The table lists the density, minimum optical phonon frequency, volume per atom and Poisson's ratio of 10 crystals of three elements, all calculated with RPBE in SIESTA.

```
crystal	density (g/cm³)	min. optical phonon at Γ (cm⁻¹)	volume per atom (Å³)	Poisson's ratio
ScAlO3 (R3c)	3.91	220.4	10.2	0.26
Sc3AlO6 (R3)	3.80	198.6	11.3	0.29
TaNbC2 (P4/mmm)	10.86	171.9	11.4	0.24
CaLiZn2 (F-43m)	3.89	141.6	19.0	0.38
TaWMo2 (P2/m)	13.85	141.5	16.7	0.31
ZrW2Mo (P2/m)	13.17	129.4	17.5	0.34
LaSc3O6 (R3)	4.62	109.8	13.3	0.29
LiLa2Rh2 (P4/mbm)	6.81	32.6	23.9	0.38
PdPtCl8 (Imm2)	3.88	24.5	25.1	0.33
PdPtBr8 (Imm2)	5.19	13.9	30.1	0.34
```

For the Poisson's ratio, the mean is 0.28 over the 3 crystals that contain oxygen and 0.33 over all others. Crystals with a higher Poisson's ratio mostly have a larger volume per atom as well. The tendency does not hold for CaLiZn2 and PdPtCl8. The Poisson's ratio of CaLiZn2 is higher (0.38 against 0.33), but its volume per atom is smaller (19.0 Å³ against 25.1 Å³).